### Computed minimum direct gap, effective electron mass and mean nearest-neighbour distance of selected crystals that contain oxygen

For 12 crystals that contain oxygen, the minimum direct gap, effective electron mass and mean nearest-neighbour distance given here were calculated with PBEsol, using VASP.

```
crystal             minimum direct gap (eV)  electron mass (mₑ)  mean nearest-neighbour distance (Å)
Ba2Bi2Se3O2 (C2/m)                    1.336               0.331                                 2.49
CsCaHfNbO6 (F-43m)                    2.423               0.501                                 2.18
BaCu4PbO4 (I-4m2)                     1.585               0.822                                 1.97
ZrHfGe2O8 (Amm2)                      1.084               0.253                                 1.94
MgCdW2O8 (P2)                         3.143               2.529                                 1.90
MoTe2O9 (P-3m1)                       0.670               0.226                                 1.89
BaZrAl2O6 (P2_1/m)                    2.626               0.658                                 1.87
Si3SnO8 (P2/m)                        2.982               0.412                                 1.81
SrCa2P2O8 (R-3m)                      5.441               1.362                                 1.74
CdSi2GeO7 (C2)                        3.213               0.361                                 1.71
TaAlSi2O8 (I-4m2)                     4.331               1.206                                 1.69
HfSi2O6 (C222)                        5.197               0.570                                 1.66
```

- Among these crystals, Ba2Bi2Se3O2 has the largest mean nearest-neighbour distance, at 2.49 Å, and HfSi2O6 the smallest, at 1.66 Å.
- The minimum direct gap and the mean nearest-neighbour distance tend to move in opposite directions: a larger minimum direct gap usually comes with a smaller mean nearest-neighbour distance.
- For CsCaHfNbO6 (minimum direct gap 2.423 eV, mean nearest-neighbour distance 2.18 Å) and MoTe2O9 (minimum direct gap 0.670 eV, mean nearest-neighbour distance 1.89 Å), the tendency fails: the larger minimum direct gap belongs to CsCaHfNbO6, yet its mean nearest-neighbour distance is larger.